For this exercise we calculated the elastic constant C13, mean nearest-neighbour distance and bulk modulus of 16 crystals that contain oxygen with CHGNet 0.3.0, using the chgnet package, and collected the results in the table. Not all of these crystals need be possible to make. The calculations do not settle that question, and some entries exist only on paper.

```
crystal             C13 (GPa)  mean nearest-neighbour distance (Å)  bulk modulus (GPa)
FeSbO3 (R3c)             35.5                                 2.02                67.3
FeRuBi2O6 (R3)           49.4                                 2.11                73.0
Sr3FeTeO7 (I4mm)         61.2                                 2.14                89.9
NaTiAgWO6 (R3)           62.1                                 1.99                99.8
Li4Co3RuO8 (R-3m)        63.2                                 2.01               103.3
BaSnSO2 (P4/mmm)         54.7                                 2.39               104.4
Ni3Cu2SbO8 (R-3m)        83.9                                 1.97               104.6
CrSO6 (P4/mmm)          -18.5                                 1.68               106.0
BaZrFe2O6 (R3)           65.2                                 2.08               110.0
Mg2TaMoO6 (R3)           91.9                                 2.02               122.0
BaCoCO2 (P4/mmm)         64.9                                 2.14               123.9
FeSbO4 (I4_1md)          97.6                                 2.00               132.4
LaScAlBiO6 (R3)          86.6                                 2.04               135.9
Ga2O3 (R-3)              67.1                                 1.94               136.2
La2ScAlO6 (P4/mmm)      124.0                                 2.09               183.2
TiO2 (rutile)           149.6                                 1.97               197.0
```

In most cases, the crystal with the higher elastic constant C13 also has the higher bulk modulus. Sr3FeTeO7 and CrSO6 go against this. The elastic constant C13 is higher for Sr3FeTeO7 (61.2 GPa) than for CrSO6 (-18.5 GPa), whereas the bulk modulus of Sr3FeTeO7, 89.9 GPa, is lower than that of CrSO6, 106.0 GPa. No crystal in the table exceeds TiO2 in elastic constant C13 (149.6 GPa), and none falls below CrSO6 (-18.5 GPa).